**Table of minimum optical phonon frequency and density of states near the Fermi level for crystals of space group P4/mmm**

Listed are 11 crystals of space group P4/mmm with their minimum optical phonon frequency and density of states near the Fermi level, all computed at the r2SCAN level in the unnamed code.

```
crystal,min. optical phonon at Γ (cm⁻¹),DOS within 0.2 eV of the Fermi level (states/eV per atom)
K2TaBiO6,-130,0.146
ZnCdPt2,73,0.218
NaSc2CuTe4,-63,0.245
TaNbC2,181,0.322
ZnAl7,119,0.335
LaPd2As2,75,0.336
Sc2AlCo,155,0.459
HfNbGe2,77,0.558
NbAlCu2,152,0.582
Ta3Ru2W,82,0.606
Mn6NiIrN2,-124,1.184
```

In this table, the minimum optical phonon frequency does not follow the density of states near the Fermi level in any clear way. Where a frequency in the table is negative, the mode is imaginary and the structure as given is not stable.